This memo reports the band gap and electron affinity of 7 films with (110) faces. All values were calculated with rev-vdW-DF2 using VASP. Structural relaxation was carried out in advance with PBE, not with the method used for the values reported here.

| crystal | crystal structure | film | band gap (eV) | electron affinity (eV) |
|---|---|---|---|---|
| LiInTe2(110) | I-42d | 4.6 Å | 1.6 | 4.084 |
| ScAlN2(110) | P4/mmm | 8.7 Å | 1.4 | 2.539 |
| Sc2AlN3(110) | I4/mmm | 4.4 Å | 1.1 | 2.686 |
| SnS(110) | Pnma | 3.8 Å | 1.0 | 4.404 |
| GeSn(110) | zinc blende | 6.6 Å, H-capped | 0.8 | 4.049 |
| LuN(110) | rock salt | 10.1 Å | 0.6 | 2.774 |
| YPbPS(110) | P4/mmm | 5.8 Å | 0.3 | 3.083 |

Of the crystals in the table, SnS(110) has the largest electron affinity, at 4.404 eV, and ScAlN2(110) has the smallest, at 2.539 eV. The band gap and the electron affinity of these crystals do not appear to be related in any clear way.